## Density of states near the Fermi level and defect formation energy of point defects in crystals that contain hafnium

The table lists density of states near the Fermi level and defect formation energy for 9 point defects in crystals that contain hafnium. All values were calculated with PBE+D3(BJ) in VASP.

| crystal | crystal structure | defect | DOS within 0.4 eV of the Fermi level (states/eV per atom) | defect formation energy (eV) |
|---|---|---|---|---|
| Hf2TeSe3 | P3m1 | Se-on-Te antisite, cell of 24 atoms | 0.153 | −0.79 |
| Hf4Te5Se3 | P3m1 | Te-on-Se antisite (site 3 of 3), cell of 36 atoms | 0.251 | 0.81 |
| HfTiSe2S2 | P2/m | Ti-on-Hf antisite, cell of 24 atoms | 0.210 | 0.82 |
| HfSnSe2S2 | P2/m | Se vacancy, +0.5% biaxial strain in the (100) plane, cell of 23 atoms | 0.127 | 1.19 |
| HfNb2SnS8 | P3m1 | S vacancy (site 8 of 8), cell of 47 atoms | 0.344 | 1.73 |
| HfTi4Se10 | P-3m1 | Se vacancy (site 2 of 5), cell of 44 atoms | 0.375 | 2.40 |
| HfTaSe4 | P-6m2 | Se vacancy (next to 3 Ta), cell of 23 atoms | 0.329 | 2.53 |
| ZrHfTa2S8 | P2/m | S vacancy (next to 2 Hf and 1 Ta), cell of 23 atoms | 0.470 | 4.00 |
| HfTiPtSe6 | P3m1 | Ti vacancy, cell of 35 atoms | 0.301 | 5.22 |

The defect formation energy and the density of states near the Fermi level tend to rise together. Crystals with a higher defect formation energy mostly have a higher density of states near the Fermi level. The Ti vacancy in HfTiPtSe6 and the Se vacancy in HfTi4Se10 form an exception. The Ti vacancy in HfTiPtSe6 has a higher defect formation energy (5.22 eV against 2.40 eV). Its density of states near the Fermi level is lower all the same (0.301 states/eV per atom against 0.375 states/eV per atom). The density of states near the Fermi level spans from 0.127 states/eV per atom for the Se vacancy in HfSnSe2S2 to 0.470 states/eV per atom for the S vacancy in ZrHfTa2S8. The defect energies are for neutral defects. Atoms are exchanged with the pure elements.